The table lists the surface energy and mean nearest-neighbour distance of 16 films with (001) faces that contain molybdenum. The values were calculated with PET-OMAD-S in UPET.

```
crystal       crystal structure    film  surface energy (J/m²)  mean nearest-neighbour distance (Å)
CaMoO4(001)              I4_1/a   8.3 Å                   0.46                               1.8729
Al12Mo(001)                Im-3  11.4 Å                   1.27                               2.6820
MoGe2(001)               I4/mmm  16.4 Å                   1.61                               2.6488
TiAl4Mo(001)               C2/m  18.1 Å                   1.76                               2.6349
MoGe(001)                 P2_13   4.9 Å                   1.78                               2.4939
WMo2Si6(001)               C222  19.6 Å                   1.82                               2.5174
W2MoSi6(001)               Fmmm  13.7 Å                   2.22                               2.5392
MoSi2(001)               I4/mmm  15.7 Å                   2.38                               2.5587
Pt2Mo(001)                 Immm   8.3 Å                   2.40                               2.6772
IrMo(001)                  Pmma  19.2 Å                   2.65                               2.6863
Ta6Mo(001)                 C2/m  21.7 Å                   2.95                               2.7418
WMo2(001)                  Fmmm  20.2 Å                   3.00                               2.6837
WMo6(001)                  C2/m  15.7 Å                   3.29                               2.6277
W2Mo5(001)                 C2/m  10.5 Å                   3.38                               2.6004
Mo(001)                     bcc   4.7 Å                   3.61                               2.6141
WMo(001)                 P2_1/m  15.4 Å                   3.62                               2.6327
```

Knowing the mean nearest-neighbour distance of a crystal in this table says little about its surface energy. The mean nearest-neighbour distance of MoGe2(001) and Mo(001) is nearly the same (2.6488 Å and 2.6141 Å). Their surface energy values, 1.61 J/m² and 3.61 J/m², are clearly apart. The mean nearest-neighbour distance of Ta6Mo(001) is 2.7418 Å. This is the largest value in the table. The mean nearest-neighbour distance of CaMoO4(001) is the smallest, at 1.8729 Å.